Minimum direct gaps of crystals of three elements

For 13 crystals of three elements we calculated the minimum direct gaps with G0W0@PBE in VASP, and the table collects those values. One thing to keep in mind: the structures were relaxed beforehand with a different method, rev-vdW-DF2. You get the mean atomic mass straight from the formula, so it isn't a calculated result.

\begin{tabular}{lrrr}
\hline
crystal & structure & mean atomic mass (u) & minimum direct gap (eV) \\
\hline
WMo3Se8 & Pmm2 & 92.0 & 1.4 \\
Zn2GeSe3 & P3m1 & 73.4 & 1.8 \\
GePbS2 & Pmc2\_1 & 86.0 & 1.5 \\
GeSnSe2 & Pmn2\_1 & 87.3 & 1.1 \\
Sn2OF2 & C2/m & 58.3 & 3.7 \\
MoTeSe & P6\_3mc & 100.8 & 1.6 \\
WMo3Te8 & Pmm2 & 124.4 & 1.1 \\
BaSnO2 & P4/nmm & 72.0 & 3.0 \\
Pb2Bi2Se5 & P-3m1 & 136.4 & 0.6 \\
In2ICl & Amm2 & 98.0 & 2.0 \\
MgB2H8 & P-3m1 & 4.9 & 7.7 \\
Cd3H4O5 & P-3m1 & 35.1 & 1.9 \\
Al2SeS & P-6m2 & 41.2 & 3.4 \\
\hline
\end{tabular}

Among these crystals, MgB2H8 has the largest minimum direct gap, 7.7 eV, while Pb2Bi2Se5 has the smallest, 0.6 eV. Now compare mean atomic mass with minimum direct gap: crystals with a higher mean atomic mass mostly have a smaller minimum direct gap. Against the trend, MoTeSe has a higher mean atomic mass than GeSnSe2, 100.8 u against 87.3 u, and a minimum direct gap that is larger, 1.6 eV against 1.1 eV.